**Results for crystals of three elements: density of states near the Fermi level, degree of spin polarisation near the Fermi level and net spin moment per atom**

For 10 crystals of three elements we calculated density of states near the Fermi level, degree of spin polarisation near the Fermi level and net spin moment per atom with PBE, using CP2K 2026.2, and collected the results in the table. The geometries were taken from an earlier relaxation with PBEsol.

```
crystal  structure  DOS within 0.2 eV of the Fermi level (states/eV per atom)  degree of spin polarisation (%)  net moment per atom (μB)
MnAl2Ir     P4/mmm                                                      0.497                            70.51                      0.41
TiNbO4       I-4m2                                                      0.544                            65.32                      0.10
CsCrCl3   P6_3/mmc                                                      0.550                           100.00                      0.80
CoCu2Ag        R3m                                                      0.612                            51.97                      0.44
Fe3CoB2       Fmm2                                                      0.717                            20.80                      1.10
Mn2AlAu       Pmmm                                                      0.739                            50.93                      1.56
TaVCo2      P4/mmm                                                      0.805                            52.12                      0.25
MnFeCo        I4mm                                                      1.057                            40.42                      2.09
Co2NiGe    Heusler                                                      1.078                            57.48                      0.68
MnNi6Pt     P4/mmm                                                      1.397                            50.29                      0.92
```

There is a tendency for the degree of spin polarisation near the Fermi level to be lower in crystals whose net spin moment per atom is larger. An exception appears with CsCrCl3 (net spin moment per atom 0.80 μB, degree of spin polarisation near the Fermi level 100.00 %) and TaVCo2 (net spin moment per atom 0.25 μB, degree of spin polarisation near the Fermi level 52.12 %): the crystal with the larger net spin moment per atom, CsCrCl3, has the higher degree of spin polarisation near the Fermi level. The highest degree of spin polarisation near the Fermi level in the table belongs to CsCrCl3, at 100.00 %. At the other end is Fe3CoB2, with 20.80 %.